Distance to the site's neighbours and change in volume per atom of point defects in crystals that contain copper

Below are the distance to the site's neighbours and change in volume per atom of 20 point defects in crystals that contain copper. All values come from PBEsol calculations run in VASP.

\begin{tabular}{lrrrr}
\hline
crystal & crystal structure & defect & mean distance to neighbours (Å) & change in volume (\%) \\
\hline
Cs2CuF6 & Fm-3m & 16.7\% O & 1.7681 & -1.49 \\
Cu3N & ReO3 type & C-doped, cell of 32 atoms & 1.8796 & 0.09 \\
ScAlCu2O4 & P2/m & 12.5\% Cd & 2.1218 & 1.88 \\
SrLaCuO4 & I4mm & 5\% N & 2.1351 & -0.08 \\
CuO & P4\_2/mmc & Cl-doped, cell of 32 atoms & 2.2084 & 3.71 \\
NiCu2 & fluorite & Mn-doped, cell of 24 atoms & 2.4169 & 1.61 \\
Cu2As & P4/nmm & 25\% P & 2.5117 & -2.19 \\
NiCu3 & Cu3Au type & 4.17\% Mn & 2.5120 & 0.48 \\
Cu2HgGeS4 & I-42m & 10\% Cd & 2.5177 & 2.65 \\
Al4CuPt & I422 & Ru-doped, cell of 24 atoms & 2.5433 & -0.54 \\
Li2CuSn & F-43m & 25\% Ni & 2.6453 & -1.49 \\
Al2CoCu & P4/mmm & 25\% Mn & 2.6599 & -0.45 \\
Cr2CuSe4 & spinel & Bi-doped, cell of 28 atoms & 2.7018 & 6.45 \\
Ti3Cu & Cu3Au type & V-doped, cell of 32 atoms & 2.7246 & -0.75 \\
AlCuTe2 & P3m1 & 25\% Cl & 2.7475 & -7.86 \\
Al5Cu & P-3m1 & Ge-doped, cell of 24 atoms & 2.7781 & 0.26 \\
CuAu3Sn4 & P2/m & 8.33\% Ga & 2.7930 & 0.25 \\
CuAuSn2 & P3m1 & 5.56\% Bi & 2.8502 & 0.75 \\
Al7Cu & P2/m & Pb-doped, cell of 32 atoms & 2.9728 & 3.15 \\
Al4CuIr & I422 & Cd-doped, cell of 24 atoms & 3.0051 & 1.40 \\
\hline
\end{tabular}

Sorting the crystals by change in volume per atom reveals no clear pattern in the distance to the site's neighbours. Cd-doped Al4CuIr has the largest distance to the site's neighbours, 3.0051 Å, while Cs2CuF6 with 16.7% O has the smallest, 1.7681 Å.